## The electron affinity, ionisation energy and band gap of some films with (100) faces

We calculated the electron affinity, ionisation energy and band gap of 14 films with (100) faces with PBEsol+D3. The calculations were run in SIESTA 5.4.2. The results are in the table. The structures used here come from an earlier relaxation with PBEsol.

| crystal | crystal structure | film | electron affinity (eV) | ionisation energy (eV) | band gap (eV) |
|---|---|---|---|---|---|
| CuBiS2(100) | Pnma | 15.4 Å | 4.26 | 4.5 | 0.267 |
| Na2MgCl4(100) | Pbam | 10.3 Å | 2.42 | 6.5 | 4.067 |
| CaCdF4(100) | C2/m | 6.2 Å | 3.34 | 7.8 | 4.474 |
| Cd5Te3Se2(100) | I-4m2 | 9.0 Å | 3.98 | 5.4 | 1.428 |
| ZnGeN2(100) | Pna2_1 | 13.6 Å | 4.26 | 5.4 | 1.175 |
| Ga2AsP(100) | P-4m2 | 9.8 Å | 4.20 | 5.0 | 0.752 |
| Si2GeN4(100) | P2_1/m | 13.5 Å | 5.60 | 6.9 | 1.280 |
| AlGaAg2As2I2(100) | C2 | 9.2 Å | 4.10 | 4.7 | 0.639 |
| AlGaInSb3(100) | Imm2 | 11.1 Å | 4.00 | 4.5 | 0.497 |
| NaLiAl2Se4(100) | C222_1 | 9.1 Å | 3.50 | 4.7 | 1.190 |
| Mg2HgTe2Se(100) | Imm2 | 4.5 Å | 3.32 | 5.6 | 2.247 |
| MgSiN2(100) | Pna2_1 | 10.6 Å | 2.42 | 4.7 | 2.251 |
| MgZn4S5(100) | I-4 | 12.8 Å | 4.19 | 5.9 | 1.706 |
| GaInO3(100) | C2/m | 12.7 Å | 4.96 | 6.7 | 1.727 |

We split the table into two groups. The 3 crystals that contain aluminium have a mean ionisation energy of 4.6 eV. The others average 5.9 eV. Crystals with a larger band gap mostly have a higher ionisation energy as well. This is a trend, not a strict rule. MgSiN2(100) does not fit the trend when compared with Si2GeN4(100). It has the larger band gap of the two (2.251 eV and 1.280 eV). However, its ionisation energy is lower (4.7 eV and 6.9 eV).